## Gap between filled and empty levels and maximum atomic spin moment for aluminium vacancies

I ran HSE06 calculations in VASP for 11 aluminium vacancies, and the table gives the resulting gap between filled and empty levels and maximum atomic spin moment. The crystal structures had been relaxed with PBEsol before these calculations.

```
crystal      crystal structure                                                                  defect  gap between filled and empty levels (eV)  max. spin moment of an atom (μB)
AlN                zinc blende                                            Al vacancy, cell of 31 atoms                                      1.36                             0.471
Al5SbAs3P                   Cm                    Al vacancy (next to 2 As and 2 Sb), cell of 29 atoms                                      0.00                             0.128
AlP                   wurtzite                                            Al vacancy, cell of 35 atoms                                      0.73                             0.290
Al2Ga2InAs5                R3m                              Al vacancy (site 1 of 2), cell of 29 atoms                                      0.00                             0.148
Al2SeS                       –             Al vacancy (next to 1 Al and 3 Se), sheet, cell of 35 atoms                                      0.15                             0.084
GaAl3N4                  P-43m                                            Al vacancy, cell of 31 atoms                                      1.18                             0.475
AlSb                  wurtzite  Al vacancy, +0.8% biaxial strain in the (0001) plane, cell of 35 atoms                                      0.02                             0.253
Al2GaN3                   P3m1                              Al vacancy (site 4 of 4), cell of 47 atoms                                      0.93                             0.533
Al7AsP6                     Cm                              Al vacancy (site 3 of 7), cell of 41 atoms                                      0.46                             0.278
Al4AsP3                     Cm                              Al vacancy (site 2 of 4), cell of 31 atoms                                      0.44                             0.268
Na3AlP2                   Ibam                                            Al vacancy, cell of 23 atoms                                      0.34                             0.299
```

The gap between filled and empty levels and the maximum atomic spin moment broadly rise together. Crystals with a larger gap between filled and empty levels mostly also have a larger maximum atomic spin moment. An exception is the Al vacancy in AlN: its gap between filled and empty levels (1.36 eV) is larger than that of the Al vacancy in Al2GaN3 (0.93 eV), yet its maximum atomic spin moment (0.471 μB) is smaller than that of the Al vacancy in Al2GaN3 (0.533 μB). The Al vacancy in Al2SeS and the Al vacancy in Al2Ga2InAs5 do not follow the tendency either. For the Al vacancy in Al2SeS the gap between filled and empty levels is larger (0.15 eV, as opposed to 0.00 eV for the Al vacancy in Al2Ga2InAs5), whereas its maximum atomic spin moment is smaller, 0.084 μB compared with 0.148 μB. The 3 crystals that contain nitrogen have a mean maximum atomic spin moment of 0.493 μB, against 0.218 μB for the others.